The table lists density and volume per atom for 14 crystals of space group I-42m that contain sulfur, calculated with PET-OMat-S in UPET. The mean atomic mass is derived from the composition alone, not from the calculations.

\begin{tabular}{lrrr}
\hline
crystal & density (g/cm³) & mean atomic mass (u) & volume per atom (Å³) \\
\hline
CoCu2GeS4 & 4.34 & 48 & 18.51 \\
Cu3SbS4 & 4.61 & 55 & 19.84 \\
NiCu2SnS4 & 4.66 & 54 & 19.27 \\
Cd4Te2SeS & 5.29 & 102 & 32.00 \\
Mg2AlCuS4 & 2.67 & 33 & 20.81 \\
In4GeSb2S & 5.10 & 101 & 32.88 \\
HfSn3S8 & 4.92 & 66 & 22.23 \\
In2CdS4 & 4.16 & 67 & 26.81 \\
CdCu2SiS4 & 4.22 & 49 & 19.49 \\
ZnIn2S4 & 4.01 & 60 & 25.05 \\
KLi2PS4 & 2.01 & 27 & 21.87 \\
Li2TiCu2S4 & 3.21 & 35 & 18.24 \\
Mg2GaAgS4 & 3.26 & 44 & 22.59 \\
NaAg2PS4 & 3.61 & 50 & 22.91 \\
\hline
\end{tabular}

Crystals with a higher mean atomic mass mostly have a larger volume per atom as well. Compare CoCu2GeS4 with KLi2PS4: mean atomic mass 48 u and 27 u, volume per atom 18.51 Å³ and 21.87 Å³. Here the higher mean atomic mass comes with the smaller volume per atom. 3 entries contain indium. Their volume per atom averages 28.25 Å³, compared with 21.61 Å³ for the others. Of all entries, In4GeSb2S reaches the largest volume per atom (32.88 Å³), while Li2TiCu2S4 has the smallest (18.24 Å³).